## Table of lattice parameter a, band gap and density for crystals of space group Fmm2 that contain phosphorus

This table contains 13 crystals of space group Fmm2 that contain phosphorus together with their lattice parameter a, band gap and density, each calculated with PBEsol as implemented in GPAW.

```
crystal           a (Å)  band gap (eV)  density (g/cm³)
Zn4Cd2Hg2P4Br3Cl   8.16           1.21            5.259
TaNb7P8            6.58           0.00            7.191
Na3As2PI2          8.43           1.09            3.281
Cu5PdAs2P2         7.55           0.00            6.496
Al2In2AsP3         8.07           1.28            4.013
TaNbP2             6.64           0.00            8.963
AlGa3As2P2         7.90           1.20            4.272
Al4P2TeSe          6.23           0.00            3.762
Zn4Cd2Hg2P4BrCl3   8.16           1.22            5.048
Na3As2PBr2         8.21           0.63            2.992
Rb2Ti2Au2PN3       6.52           0.86            5.144
Ga3InAs2P2         8.03           0.62            4.855
Na4P3C4N           8.33           2.37            1.672
```

The band gap tends to increase with the lattice parameter a: crystals whose lattice parameter a is larger mostly have a larger band gap. Na3As2PI2 and Al2In2AsP3 do not follow this trend. Na3As2PI2 has the larger lattice parameter a (8.43 Å against 8.07 Å), but its band gap is smaller (1.09 eV against 1.28 eV). The 3 crystals that contain sodium have a mean band gap of 1.36 eV, compared with 0.64 eV for the others. These results do not show that every listed crystal can be prepared. Some of the structures are hypothetical.